Below are the minimum direct gap, effective hole mass and effective electron mass of 6 crystals that contain arsenic. The values come from PBEsol calculations done in Elk 10.4.9, not from measurement. We did not relax the structures with the same method: that step was done with PBE. Keep in mind that the mean atomic mass comes from the formula alone, not from the calculations.

```
crystal                mean atomic mass (u)  minimum direct gap (eV)  hole mass (mₑ)  electron mass (mₑ)
Al4AsP3 (P-4m2)                        34.5                      1.4             0.3               0.308
NaBeAs (half-Heusler)                  35.6                      1.7             0.2               0.364
Al2AsP (R3m)                           40.0                      2.0             0.3               0.319
Al3As2P (P3m1)                         43.6                      1.9             0.3               0.320
AlBSbAs (P3m1)                         58.6                      0.8             0.2               0.251
Sn3As4 (P-43m)                         93.7                      0.4             0.4               0.083
```

- In most cases, the crystal with the larger minimum direct gap also has the larger effective electron mass.
- Compare Al2AsP and NaBeAs: Al2AsP has a larger minimum direct gap, 2.0 eV against 1.7 eV, and still its effective electron mass of 0.319 mₑ is smaller than the 0.364 mₑ of NaBeAs.
- If we take only the 3 crystals that contain phosphorus, the mean minimum direct gap is 1.8 eV, compared with 1.0 eV for the remaining ones.
- The largest minimum direct gap belongs to Al2AsP, at 2.0 eV. The smallest belongs to Sn3As4, at 0.4 eV.